# Table of ionisation energy, minimum direct gap and mean nearest-neighbour distance for films with (0001) faces that contain oxygen

For 18 films with (0001) faces that contain oxygen, the ionisation energy, minimum direct gap and mean nearest-neighbour distance given below were calculated with PBE using Quantum ESPRESSO.

| crystal | crystal structure | film | ionisation energy (eV) | minimum direct gap (eV) | mean nearest-neighbour distance (Å) |
|---|---|---|---|---|---|
| Rh2O3(0001) | R-3c | 9.4 Å | 4.994 | 0.4 | 1.99 |
| Cu3AgO2(0001) | R-3m | 12.3 Å | 5.314 | 0.9 | 1.92 |
| In2O3(0001) | R-3c | 9.8 Å | 6.440 | 1.4 | 2.10 |
| GaInO3(0001) | R-3 | 14.3 Å | 6.102 | 1.6 | 2.01 |
| GaIn3O6(0001) | – | 10 Å, Ga at the surface | 6.977 | 1.7 | 2.03 |
| ScIn3O6(0001) | – | 10 Å, Sc at the surface | 6.446 | 1.9 | 2.09 |
| YIn3O6(0001) | – | 10 Å, Y at the surface | 3.674 | 2.0 | 2.12 |
| ZnSnO3(0001) | R-3 | 9.5 Å | 6.884 | 2.0 | 2.00 |
| Mg3Zn2O5(0001) | – | 11 Å, Zn at the surface | 5.829 | 2.1 | 2.03 |
| Y2O3(0001) | R-3c | 12.7 Å | 3.429 | 2.3 | 2.19 |
| Ga2O3(0001) | R-3c | 4.5 Å | 6.203 | 2.3 | 1.85 |
| MgTiO3(0001) | – | 9 Å, Ti at the surface | 4.268 | 2.3 | 1.86 |
| GeO2(0001) | P3_121 | 7.7 Å | 8.213 | 2.7 | 1.77 |
| ScInO3(0001) | R-3 | 14.5 Å | 6.076 | 2.8 | 2.08 |
| MgSnO3(0001) | R-3 | 14.3 Å | 6.101 | 2.9 | 2.03 |
| AlGaO3(0001) | R-3 | 13.4 Å | 6.514 | 3.6 | 1.88 |
| La2O3(0001) | P-3m1 | 12.4 Å | 5.563 | 4.1 | 2.44 |
| MgSiO3(0001) | R-3 | 18.3 Å | 5.149 | 4.2 | 1.82 |

The mean nearest-neighbour distance does not follow the ionisation energy in any evident manner here. The mean nearest-neighbour distance ranges from 1.77 Å for GeO2(0001) to 2.44 Å for La2O3(0001).